Sheets that contain phosphorus: calculated energy above the bulk and layer spacing

We collect here the energy above the bulk and layer spacing of 11 sheets that contain phosphorus. Each value was computed with LDA using CP2K 2026.2.

\begin{tabular}{lrrr}
\hline
crystal & form & energy above the bulk (J/m²) & layer spacing (Å) \\
\hline
Zn2PBr & 2 layers & 0.202 & 6.663 \\
CrPSe4 & 2 layers & 0.213 & 6.210 \\
ZrTiPTe2 & 2 layers & 0.290 & 9.486 \\
ScAgP2S6 & 2 layers & 0.216 & 6.218 \\
In2PBr & 2 layers & 0.151 & 11.173 \\
B4PN3 & 2 layers & 0.200 & 3.495 \\
Hg2PBr & 2 layers & 0.242 & 7.159 \\
Bi2PICl2 & 2 layers & 0.259 & 10.634 \\
CuSbPCl & 4 layers & 0.608 & 6.838 \\
SbP2 & 2 layers & 0.520 & 3.719 \\
MnPSe3 & 2 layers & 0.186 & 6.395 \\
\hline
\end{tabular}

The energy above the bulk ranges from 0.151 J/m² for In2PBr to 0.608 J/m² for CuSbPCl. The energy above the bulk varies without a clear dependence on the layer spacing.